## Table of effective hole mass, effective electron mass and band gap for crystals of space group I4/mmm

The table lists effective hole mass, effective electron mass and band gap for 9 crystals of space group I4/mmm, calculated with PBEsol in VASP 6.6.1.

\begin{tabular}{lrrr}
\hline
crystal & hole mass (mₑ) & electron mass (mₑ) & band gap (eV) \\
\hline
MgGe2SeS2 & 0.09 & 0.14 & 0.402 \\
Mg4PbS5 & 0.10 & 0.47 & 0.479 \\
Ca4Bi2S & 0.16 & 0.07 & 0.564 \\
Cs2AgAuBr6 & 0.24 & 0.23 & 0.401 \\
Sr2ZnP2 & 0.40 & 0.42 & 0.298 \\
Y2TeO2 & 0.41 & 1.97 & 1.009 \\
Hf2Pb3O7 & 0.52 & 0.39 & 2.026 \\
Ca5S4O & 0.52 & 0.43 & 2.019 \\
Y2In3N5 & 0.62 & 0.17 & 0.495 \\
\hline
\end{tabular}

Y2TeO2 has the largest effective electron mass (1.97 mₑ), Ca4Bi2S the smallest effective electron mass (0.07 mₑ). The effective electron mass does not follow the effective hole mass in any clear way here. The 3 crystals that contain oxygen have a mean effective electron mass of 0.93 mₑ, the others one of 0.25 mₑ.